We calculated the lattice parameter c, elastic constant C44 and Poisson's ratio of 7 crystals of the CdI2 type with vdW-DF-cx, using SIESTA, and the results are given below.

```
crystal  c (Å)  C44 (GPa)  Poisson's ratio
HfTe2    6.675      21.46            0.220
HfSe2    6.076      17.54            0.192
ZrSe2    6.072      18.55            0.204
SnSe2    5.906      10.10            0.288
GeSe2    5.852      13.90            0.301
HfS2     5.833      12.50            0.203
PtTe2    5.273      37.72            0.288
```

For elastic constant C44, the extremes were PtTe2 at 37.72 GPa and SnSe2 at 10.10 GPa. We saw no clear link between the elastic constant C44 and the lattice parameter c of these crystals. For HfS2 12.50 GPa, HfSe2 17.54 GPa, HfTe2 21.46 GPa, the elastic constant C44 went up with each step down the group.